For 9 films with (110) faces, the minimum direct gap, electron affinity and ionisation energy come from calculations with PBE in GPAW 26.7.0. The table collects them.

\begin{tabular}{lrrrrr}
\hline
crystal & crystal structure & film & minimum direct gap (eV) & electron affinity (eV) & ionisation energy (eV) \\
\hline
HfSnO4(110) & I4\_1md & 7.3 Å & 2.3 & 5.47 & 7.7 \\
CuInS2(110) & I-42d & 9.9 Å & 0.6 & 4.50 & 5.1 \\
CdGeAs2(110) & I-42d & 4.3 Å & 0.9 & 4.36 & 5.3 \\
BN(110) & zinc blende & 6.4 Å & 2.6 & 4.31 & 6.5 \\
SnTe(110) & rock salt & 9.0 Å & 0.6 & 3.95 & 4.5 \\
GePbSe2(110) & P4/mmm & 6.0 Å & 1.0 & 3.41 & 4.4 \\
SiC(110) & zinc blende & 12.4 Å, H-capped & 1.8 & 3.25 & 5.1 \\
Cs2GeF6(110) & Fm-3m & 13.0 Å & 5.8 & 2.20 & 8.0 \\
CsTlBrCl(110) & P4mm & 6.9 Å & 3.6 & 1.60 & 5.2 \\
\hline
\end{tabular}

In general, a higher ionisation energy goes with a larger minimum direct gap. CuInS2(110) and GePbSe2(110) go against this. CuInS2(110) has a higher ionisation energy (5.1 eV against 4.4 eV), yet its minimum direct gap is smaller (0.6 eV against 1.0 eV).